**Density, minimum direct gap and lattice parameter a for a set of crystals of space group R3m that contain phosphorus**

Table contents: density, minimum direct gap and lattice parameter a of 9 crystals of space group R3m that contain phosphorus, from vdW-DF-cx calculations performed with SIESTA.

| crystal | density (g/cm³) | minimum direct gap (eV) | a (Å) |
|---|---|---|---|
| B4SbAs2P | 4.9 | 1.4 | 3.45 |
| In5AsP4 | 4.8 | 0.2 | 4.23 |
| AlInPCl | 3.7 | 1.4 | 3.67 |
| Al5As4P | 3.4 | 2.1 | 4.02 |
| GaAlP2 | 3.1 | 1.0 | 3.88 |
| Al2AsP | 3.0 | 2.2 | 3.97 |
| Mg2PI | 2.8 | 1.2 | 4.35 |
| Mg2PBr | 2.4 | 0.5 | 4.31 |
| Mg2PCl | 1.9 | 0.3 | 4.30 |

The lattice parameter a ranges from 3.45 Å for B4SbAs2P to 4.35 Å for Mg2PI. A larger lattice parameter a is mostly accompanied by a lower density.

For In5AsP4 and GaAlP2 the trend does not hold: In5AsP4 has the larger lattice parameter a (4.23 Å, 3.88 Å for GaAlP2), and its density of 4.8 g/cm³ is higher than the 3.1 g/cm³ of GaAlP2. Another exception concerns Mg2PI and Mg2PCl. Although Mg2PI has the larger lattice parameter a of the two (4.35 Å against 4.30 Å), the density of Mg2PI is higher (2.8 g/cm³ against 1.9 g/cm³). For Mg2PCl 4.30 Å, Mg2PBr 4.31 Å, Mg2PI 4.35 Å, where a single element is replaced by its heavier homologue, the lattice parameter a rises at every step.